**Calculated values of work function and density of states near the Fermi level for films with (100) faces**

For 13 films with (100) faces, the table gives the work function and density of states near the Fermi level. The values come from calculations with LDA, carried out in GPAW. Before these calculations, the structures were relaxed with PBE.

```
crystal        crystal structure                     film  work function (eV)  DOS within 0.2 eV of the Fermi level (states/eV per atom)
TaWSi4(100)                 Cmmm                    6.9 Å               4.505                                                      0.719
TiGe2(100)                  Fddd                    7.6 Å               4.429                                                      0.795
CaPd2Ge2(100)             I4/mmm                    6.5 Å               4.255                                                      0.536
PtGe2(100)                     –  12 Å, Ge at the surface               4.989                                                      0.509
GaAu(100)                   Pnma                   12.4 Å               4.726                                                      0.315
TiSi(100)                   Pnma                   16.3 Å               3.194                                                      0.533
Pd2SiGe(100)              Pmn2_1                    5.2 Å               4.818                                                      0.373
NiGe(100)                   Pnma                   13.5 Å               4.881                                                      0.484
Nb2Mo3(100)                    –  13 Å, Mo at the surface               4.280                                                      0.762
PtMo(100)                      –  11 Å, Mo at the surface               5.399                                                      0.979
TaIrSi2(100)              Pmn2_1                    6.2 Å               4.886                                                      0.648
TiPtSi2(100)              Pmn2_1                    4.0 Å               4.902                                                      0.643
Al4CuIr(100)                I422                   12.1 Å               4.427                                                      0.408
```

Among these crystals, PtMo(100) reaches the largest work function. The crystal with the smallest work function is TiSi(100). In these data, the work function and the density of states near the Fermi level appear unrelated. The 3 crystals that contain platinum have a mean work function of 5.097 eV. The others average 4.440 eV.